## Summary of densities of states near the Fermi level across crystals of space group I4/mmm

Calculated densities of states near the Fermi level for 16 crystals of space group I4/mmm are tabulated here. Method: LDA, program: Elk 10.4.9. Geometries come from an earlier relaxation with r2SCAN. Unlike the other columns, the mean atomic mass needs no calculation: the formula fixes it.

| crystal | mean atomic mass (u) | DOS within 0.2 eV of the Fermi level (states/eV per atom) |
|---|---|---|
| V7Mn | 51 | 1.40 |
| V7Co | 52 | 0.92 |
| V7Cu | 53 | 1.22 |
| Ti2Cu | 53 | 0.66 |
| Sr2Ti2Sb2OF2 | 63 | 0.42 |
| Zr2TaN3 | 68 | 0.36 |
| Hf2TiC3 | 73 | 0.14 |
| CaPd2As2 | 81 | 0.39 |
| Hf2WC3 | 96 | 0.36 |
| BaRh2As2 | 99 | 0.69 |
| HfCu2 | 102 | 0.49 |
| Ta2Cu3 | 111 | 0.81 |
| Ta3Nb2 | 146 | 1.44 |
| Nb2W3 | 147 | 0.52 |
| CuPt2 | 151 | 1.23 |
| HfAu2 | 191 | 0.51 |

Knowing the mean atomic mass of a crystal here says little about its density of states near the Fermi level. The density of states near the Fermi level spans 0.14 states/eV per atom (Hf2TiC3) to 1.44 states/eV per atom (Ta3Nb2). Ta3Nb2 (mean atomic mass 146 u, density of states near the Fermi level 1.44 states/eV per atom) and Nb2W3 (mean atomic mass 147 u, density of states near the Fermi level 0.52 states/eV per atom) match in mean atomic mass but not in density of states near the Fermi level. The 3 crystals that contain vanadium have a mean density of states near the Fermi level of 1.18 states/eV per atom. The others average 0.62 states/eV per atom.